## Calculated change in volume per atom and distance to the site's neighbours for point defects in crystals that contain molybdenum

What follows is a table of change in volume per atom and distance to the site's neighbours for 10 point defects in crystals that contain molybdenum, computed with PBE+D3(BJ) in VASP.

| crystal | crystal structure | defect | change in volume (%) | mean distance to neighbours (Å) |
|---|---|---|---|---|
| WMo3Te4S4 | Pm | 25% P | -1.95 | 2.41 |
| ReMo3S8 | Pmm2 | Ta-doped, cell of 24 atoms | -0.13 | 2.43 |
| TaMo3Se3S5 | Pm | 20% Cl | 0.37 | 2.49 |
| WMoS4 | P-6m2 | Se-doped, cell of 24 atoms | 0.94 | 2.53 |
| W3MoTe2Se6 | P3m1 | As-doped, cell of 36 atoms | -0.42 | 2.54 |
| WMoSe2S2 | P3m1 | Sc-doped, cell of 24 atoms | 2.07 | 2.55 |
| TaMoS4 | P-6m2 | 6.25% As, −1.2% biaxial strain in the (0001) plane | 0.99 | 2.65 |
| MoSeS | P3m1 | Sb-doped, cell of 36 atoms | 1.95 | 2.71 |
| Mo4Te3Se2S3 | P3m1 | 16.7% Sb | -0.02 | 2.71 |
| WMoTe2S2 | P3m1 | 25% Sb | 3.25 | 2.82 |

In general, a larger change in volume per atom comes with a larger distance to the site's neighbours in this table. Not every crystal follows the trend. For Sc-doped WMoSe2S2 the change in volume per atom is 2.07 %, larger than the -0.02 % of Mo4Te3Se2S3 with 16.7% Sb, and still its distance to the site's neighbours (2.55 Å) is smaller than that of Mo4Te3Se2S3 with 16.7% Sb (2.71 Å). Of all entries, WMoTe2S2 with 25% Sb shows the largest distance to the site's neighbours, 2.82 Å, and WMo3Te4S4 with 25% P the smallest, 2.41 Å.